This table holds calculated densities of states near the Fermi level for 8 crystals of space group P-6. The calculations used LDA as implemented in GPAW. The structures used here were first relaxed with r2SCAN. The mean atomic mass is not a calculated result. It follows from the formula.

```
crystal      mean atomic mass (u)  DOS within 0.2 eV of the Fermi level (states/eV per atom)
Pt6Si2Ge                      144                                                      0.211
Hf6FeTeS                      143                                                      0.700
TlPd6BBi                      118                                                      0.365
AlPd6BBi                       98                                                      0.311
Zr6FeTeS                       85                                                      0.881
Ti6FeTeS                       56                                                      1.048
Ti3Co3SiGe2                    55                                                      0.781
Ti3Co3Si2Ge                    50                                                      0.779
```

- In most cases, the mean atomic mass is lower where the density of states near the Fermi level is higher.
- Hf6FeTeS runs against this: its density of states near the Fermi level is higher than that of AlPd6BBi (0.700 states/eV per atom against 0.311 states/eV per atom), yet its mean atomic mass is higher (143 u against 98 u).
- Zr6FeTeS and Ti3Co3Si2Ge also go against the tendency. The density of states near the Fermi level of Zr6FeTeS is higher (0.881 states/eV per atom vs. 0.779 states/eV per atom), but its mean atomic mass (85 u) is higher than that of Ti3Co3Si2Ge (50 u).
- Of all entries, Ti6FeTeS shows the highest density of states near the Fermi level (1.048 states/eV per atom) and Pt6Si2Ge the lowest density of states near the Fermi level (0.211 states/eV per atom).
- Along Ti6FeTeS 1.048 states/eV per atom, Zr6FeTeS 0.881 states/eV per atom, Hf6FeTeS 0.700 states/eV per atom, one element moves down its group and the density of states near the Fermi level drops each time.
- Of the listed crystals, 3 contain iron. Their mean density of states near the Fermi level is 0.876 states/eV per atom, against 0.489 states/eV per atom for the remainder.